The following entries cover 15 crystals of four elements. Their minimum direct gaps are calculated values, obtained with LDA in VASP 6.6.1. Before these calculations, the structures were relaxed with PBE. Mean atomic masses are derived from the formulae, not from the calculations.

```
crystal       structure  minimum direct gap (eV)  mean atomic mass (u)
ZrHfTi2O8            P2                    2.715                  41.1
HfTiSi2O8         I-4m2                    2.535                  34.2
Sr3ZrTi2O9       P4/mmm                    1.928                  39.6
ScAl2InO6        P2_1/c                    1.851                  31.0
Al2GaInO6         P-6m2                    1.849                  33.5
Al3In2BN6            Cm                    1.720                  33.8
Sc3AlGaN5           R3m                    1.438                  30.2
SrTi2SnO6           R32                    1.334                  39.8
Zn3CdSeS3            Cm                    1.213                  60.5
AlGaWO6         P-42_1m                    1.211                  41.8
BeCdTeSe           P3m1                    1.012                  82.0
Cs2Au2Br3Cl3       Fmm2                    0.912                 100.6
SrZnSn2O6        P4/mmm                    0.870                  48.6
BaCdSeO            Cmcm                    0.858                  86.2
Sc2CoIrO6          C2/m                    0.390                  43.7
```

The minimum direct gap is largest for ZrHfTi2O8 and smallest for Sc2CoIrO6, the two values being 2.715 eV and 0.390 eV. On the whole, the minimum direct gap is smaller where the mean atomic mass is higher. The tendency does not hold for ZrHfTi2O8 and Sc3AlGaN5. With a mean atomic mass of 41.1 u, ZrHfTi2O8 exceeds Sc3AlGaN5 (30.2 u), while its minimum direct gap of 2.715 eV is larger than the 1.438 eV of Sc3AlGaN5. With a mean atomic mass of 41.1 u, ZrHfTi2O8 nearly matches AlGaWO6 (41.8 u). Its minimum direct gap of 2.715 eV, however, is clearly different from the 1.211 eV of AlGaWO6. Averaged over the 4 crystals that contain titanium, the minimum direct gap is 2.128 eV. The remaining crystals average 1.211 eV.